This entry collects elastic constant C12, elastic constant C13, lattice parameter c and volume per atom for 8 crystals of space group P-6m2 that contain selenium. The values come from SevenNet-0+D3(BJ) calculations carried out in SevenNet 0.13.0.

```
crystal     C12 (GPa)  C13 (GPa)  c (Å)  volume per atom (Å³)
WMoTe2Se2        78.4         29  13.26                 22.15
Ga2TeSe          27.4         11  16.21                 27.14
GaInSe2          31.0         14  16.56                 27.31
AlGaIn2Se6       68.9         45  15.83                 24.47
WMoSe2S2         91.4         20  12.42                 18.62
Al2SeS           22.3         −2  16.24                 22.79
MoTeSe           77.8         29  13.31                 22.16
Ga2SeS           29.2          6  15.65                 22.88
```

The lattice parameter c and the elastic constant C12 tend to move in opposite directions across the table. GaInSe2 does not follow this pattern: its elastic constant C12 is higher than that of Ga2TeSe (31.0 GPa against 27.4 GPa), yet its lattice parameter c is larger (16.56 Å against 16.21 Å). Averaged over the 3 crystals that contain molybdenum, the elastic constant C12 is 82.5 GPa, compared with 35.8 GPa for the others.